Computed density and volume per atom in crystals of space group Cmmm that contain copper

For 9 crystals of space group Cmmm that contain copper, the density and volume per atom were calculated with PET-OMat-S, using UPET 0.3.1. The values are collected below. The mean atomic mass needs no calculation of the crystal. It is fixed by the chemical formula.

| crystal | density (g/cm³) | mean atomic mass (u) | volume per atom (Å³) |
|---|---|---|---|
| LaCuPt4 | 14.8 | 163.80 | 18.3 |
| Al8CoCuRh2 | 4.6 | 45.35 | 16.3 |
| Ti2AlCu | 5.1 | 46.57 | 15.3 |
| Al3Cu | 4.0 | 36.12 | 15.0 |
| Ni3Cu2AgSn2 | 9.4 | 81.06 | 14.3 |
| SrCu2O3 | 5.3 | 43.78 | 13.7 |
| CuRu | 10.3 | 82.31 | 13.3 |
| MnCu5 | 8.5 | 62.11 | 12.2 |
| NiCu7 | 9.0 | 62.94 | 11.6 |

The density ranges from 4.0 g/cm³ for Al3Cu up to 14.8 g/cm³ for LaCuPt4. The mean atomic mass and the density tend to go together. A higher mean atomic mass usually comes with a higher density.

Al8CoCuRh2 and SrCu2O3 go the other way. Although the mean atomic mass of Al8CoCuRh2 is higher (45.35 u versus 43.78 u), its density of 4.6 g/cm³ is lower than the 5.3 g/cm³ found for SrCu2O3. Compared with SrCu2O3, the crystal Al8CoCuRh2 is less dense despite its heavier atoms. The explanation lies in the volume per atom, 16.3 Å³ for Al8CoCuRh2 and 13.7 Å³ for SrCu2O3. Density divides the mean atomic mass by this volume, so the roomier packing gives the lower value. The 3 crystals that contain aluminium have a mean density of 4.6 g/cm³, the others one of 9.6 g/cm³.